Calculated values: volume per atom and density of crystals that contain gallium

Calculations with SevenNet-0 in SevenNet supplied the volume per atom and density of the 16 crystals that contain gallium shown in the table. Mean atomic masses in the table follow from the formulas and are not outputs of the calculations.

| crystal | structure | volume per atom (Å³) | mean atomic mass (u) | density (g/cm³) |
|---|---|---|---|---|
| Sc6Al3GaB2N12 | P31m | 11.7 | 25 | 3.6 |
| Sc2AlGaN4 | P3m1 | 12.9 | 30 | 3.9 |
| ScAl4GaIn2O12 | P1 | 11.6 | 32 | 4.6 |
| Ga2In2SiO8 | C2/m | 12.5 | 40 | 5.4 |
| Al2Ga3P5 | R3m | 20.9 | 42 | 3.3 |
| AlGaIn2N4 | I-4 | 13.4 | 48 | 5.9 |
| Al3GaAs3N | Cm | 19.7 | 49 | 4.1 |
| Al2Ga2As3N | C2 | 19.9 | 54 | 4.5 |
| Ti2GaFe3 | P6_3/mmc | 13.2 | 55 | 7.0 |
| VMnGaNi | F-43m | 12.2 | 59 | 8.0 |
| GaFe3 | Fm-3m | 12.0 | 59 | 8.2 |
| AlGaIn2As4 | Pmm2 | 26.6 | 78 | 4.9 |
| GaIn2As3 | I-4m2 | 27.6 | 87 | 5.2 |
| BaGa4Sn | P3m1 | 25.0 | 89 | 5.9 |
| GaTlTeS | Fmmm | 28.3 | 108 | 6.4 |
| GaIn3Sb4 | P-43m | 34.9 | 113 | 5.4 |

The volume per atom ranges from 11.6 Å³ for ScAl4GaIn2O12 to 34.9 Å³ for GaIn3Sb4. The volume per atom and the mean atomic mass tend to rise together in this table. One departure from the trend concerns Al2Ga3P5 and VMnGaNi. The volume per atom is 20.9 Å³ for Al2Ga3P5 and 12.2 Å³ for VMnGaNi, while the mean atomic mass is 42 u and 59 u respectively, so the mean atomic mass of Al2Ga3P5 is lower. Another counterexample is AlGaIn2N4, whose volume per atom is larger than that of GaFe3 (13.4 Å³ against 12.0 Å³), while its mean atomic mass, at 48 u, is lower than the 59 u of GaFe3. Averaged over the 3 crystals that contain scandium, the volume per atom is 12.1 Å³, compared with 20.5 Å³ for the remaining entries.